Values: band gaps of 7 crystals that contain phosphorus, obtained from PBE0 calculations run in PySCF. The geometries come from an earlier relaxation with PBE. The mean atomic mass is not a calculated result but follows from the formula.

\begin{tabular}{lrrr}
\hline
crystal & structure & band gap (eV) & mean atomic mass (u) \\
\hline
GaAlP2 & P3m1 & 2.9 & 39.66 \\
KAg2PS4 & I-42m & 2.8 & 51.76 \\
YGaP2 & P3m1 & 2.1 & 55.14 \\
Al3SbAsP & P3m1 & 1.9 & 51.43 \\
Ga4As3P & I-42m & 1.8 & 66.83 \\
AlIn2As2P & I-4m2 & 1.7 & 72.91 \\
TaNb3P4 & Pmm2 & 0.0 & 72.95 \\
\hline
\end{tabular}

Where the band gap is larger, the mean atomic mass tends to be lower. The trend fails for KAg2PS4 against Al3SbAsP. With the larger band gap (2.8 eV against 1.9 eV), KAg2PS4 has the higher mean atomic mass (51.76 u against 51.43 u). The largest band gap belongs to GaAlP2 (2.9 eV), the smallest to TaNb3P4 (0.0 eV).